# Calculated density of states near the Fermi level and lattice thermal conductivity at 300 K of crystals that contain tin

Using the unnamed code at the PBEsol level, we obtained the density of states near the Fermi level and lattice thermal conductivity at 300 K of 8 crystals that contain tin, as listed below.

```json
[
  {"crystal": "Cu2SnTe3 (Imm2)", "DOS within 0.2 eV of the Fermi level (states/eV per atom)": 0.152, "lattice thermal conductivity at 300 K (W/(m K))": 8},
  {"crystal": "Ge5Sn3 (R3m)", "DOS within 0.2 eV of the Fermi level (states/eV per atom)": 0.119, "lattice thermal conductivity at 300 K (W/(m K))": 6},
  {"crystal": "Si5Sn2Pb (Cmm2)", "DOS within 0.2 eV of the Fermi level (states/eV per atom)": 0.093, "lattice thermal conductivity at 300 K (W/(m K))": 10},
  {"crystal": "Cu2ZnSnS4 (P-42m)", "DOS within 0.2 eV of the Fermi level (states/eV per atom)": 0.081, "lattice thermal conductivity at 300 K (W/(m K))": 13},
  {"crystal": "Si3Ge4Sn (R3m)", "DOS within 0.2 eV of the Fermi level (states/eV per atom)": 0.078, "lattice thermal conductivity at 300 K (W/(m K))": 27},
  {"crystal": "Cu2SnS3 (Imm2)", "DOS within 0.2 eV of the Fermi level (states/eV per atom)": 0.067, "lattice thermal conductivity at 300 K (W/(m K))": 9},
  {"crystal": "Ge5Sn (Imm2)", "DOS within 0.2 eV of the Fermi level (states/eV per atom)": 0.037, "lattice thermal conductivity at 300 K (W/(m K))": 22},
  {"crystal": "SiGeSn (C2/m)", "DOS within 0.2 eV of the Fermi level (states/eV per atom)": 0.034, "lattice thermal conductivity at 300 K (W/(m K))": 22}
]
```

- At 27 W/(m K), the lattice thermal conductivity at 300 K of Si3Ge4Sn is the highest in the table. That of Ge5Sn3, 6 W/(m K), is the lowest.
- There is a clear tendency for the density of states near the Fermi level to be lower in crystals whose lattice thermal conductivity at 300 K is higher.
- Exceptions do occur. Cu2ZnSnS4 has a higher lattice thermal conductivity at 300 K than Cu2SnS3 (13 W/(m K) against 9 W/(m K)), yet its density of states near the Fermi level is higher (0.081 states/eV per atom against 0.067 states/eV per atom).
- Of the crystals in the table, 4 contain germanium. Their mean lattice thermal conductivity at 300 K is 19 W/(m K), whereas that of the others is 10 W/(m K).